Crystals of space group Cm that contain selenium: volume per atom and minimum direct gap

Calculated values of volume per atom and minimum direct gap are given for 13 crystals of space group Cm that contain selenium. All calculations were carried out in VASP at the r2SCAN+D3(BJ) level.

\begin{tabular}{lrr}
\hline
crystal & volume per atom (Å³) & minimum direct gap (eV) \\
\hline
In2TeSe & 32.956 & 0.69 \\
In8Te2Se3S3 & 30.045 & 0.83 \\
Sb4Te3Se3 & 29.947 & 0.24 \\
In6TeSe2S3 & 29.152 & 0.97 \\
ScSb3Te2Se4 & 28.154 & 1.00 \\
Sb4TeSe5 & 28.055 & 0.28 \\
GaSb3Te2Se4 & 27.956 & 0.58 \\
BiSb3Se6 & 27.615 & 0.28 \\
Al6Te2Se3S & 26.887 & 1.55 \\
W4TeSe6S & 20.837 & 1.41 \\
WMoSe3S & 19.906 & 1.48 \\
W5Se4S6 & 19.015 & 1.54 \\
W3SeS5 & 18.426 & 1.91 \\
\hline
\end{tabular}

Crystals with a larger volume per atom tend to have a smaller minimum direct gap. Against this tendency, the minimum direct gap of In6TeSe2S3 (0.97 eV) is larger than that of BiSb3Se6 (0.28 eV), even though the volume per atom of In6TeSe2S3 (29.152 Å³) is larger than that of BiSb3Se6 (27.615 Å³). A further exception is found for In8Te2Se3S3 and Sb4TeSe5: the volume per atom of In8Te2Se3S3 is larger (30.045 Å³ against 28.055 Å³), yet its minimum direct gap is larger (0.83 eV against 0.28 eV). ScSb3Te2Se4 and Sb4TeSe5 have nearly the same volume per atom (28.154 Å³ and 28.055 Å³), but clearly different values of the minimum direct gap (1.00 eV and 0.28 eV). These calculations give no indication of whether every crystal listed can be made. Some of the crystals exist only on paper.